This table collects calculated band gap and formation energy for 12 crystals that contain oxygen, obtained with PBEsol in ABINIT. Unlike the other columns, the mean atomic mass comes directly from the formula, not from the calculations.

| crystal | band gap (eV) | mean atomic mass (u) | formation energy (eV/atom) |
|---|---|---|---|
| Ge2SnO6 (C222) | 2.6 | 40.00 | −1.4604 |
| K2GeSnO4 (C2) | 2.5 | 41.69 | −1.6094 |
| Ta2SO4 (C2/m) | 0.0 | 65.42 | −2.2465 |
| GaIn2BiO6 (R3) | 1.7 | 60.43 | −1.5493 |
| ZrHf2O6 (P-3m1) | 3.5 | 60.47 | −3.5326 |
| Li2TiGeO5 (P4/nmm) | 3.6 | 23.82 | −2.3948 |
| Re2MoO9 (P-3m1) | 0.0 | 51.03 | −1.8201 |
| Zr4O (Pm-3m) | 0.0 | 76.18 | −1.1843 |
| SnSiO4 (Pmn2_1) | 2.0 | 35.13 | −2.1053 |
| Sc3InO6 (R-3) | 3.9 | 34.57 | −3.1004 |
| ScGa2InO6 (R3) | 2.8 | 39.52 | −2.2423 |
| BaTi2PbO6 (P4/mmm) | 1.9 | 53.63 | −2.7952 |

In this table, the mean atomic mass tends to fall as the band gap rises. Against this tendency, ZrHf2O6 combines a larger band gap than SnSiO4 (3.5 eV against 2.0 eV) with a mean atomic mass that is higher (60.47 u against 35.13 u).

Measured band gaps are usually larger than those obtained with PBEsol. It is not clear from calculations of this kind whether all of these crystals can be made. Some are known only on paper.